For 11 crystals that contain lead, we calculated the density and density of states near the Fermi level with LDA, running GPAW. Here is what came out.

```
crystal                    density (g/cm³)  DOS within 0.2 eV of the Fermi level (states/eV per atom)
AgPtPb (Imma)                         14.8                                                       0.65
Lu3PbC (Pm-3m)                        12.2                                                       0.39
AlCo2Pb2 (P-3m1)                      10.2                                                       0.84
GePbBi2 (R3m)                         10.1                                                       0.57
TaPbSe2 (P-6m2)                        9.8                                                       0.37
FeCoPb2O6 (Fm-3m)                      9.8                                                       0.61
NbSnPb2O6 (P4/mmm)                     9.2                                                       0.37
Ge2Pb3C (P3m1)                         8.3                                                       0.22
SrPbO3 (cubic perovskite)              7.8                                                       0.12
NaPb (P4/mmm)                          7.3                                                       0.43
GeSn5Pb4 (Imm2)                        7.2                                                       0.16
```

Where the density of states near the Fermi level is higher, the density is usually higher too. A case that breaks the pattern is FeCoPb2O6 next to Lu3PbC. Its density of states near the Fermi level is higher, 0.61 states/eV per atom compared with 0.39 states/eV per atom, and still its density is lower, 9.8 g/cm³ compared with 12.2 g/cm³. Calculated with LDA, volumes are usually a little below measured values and densities a little above.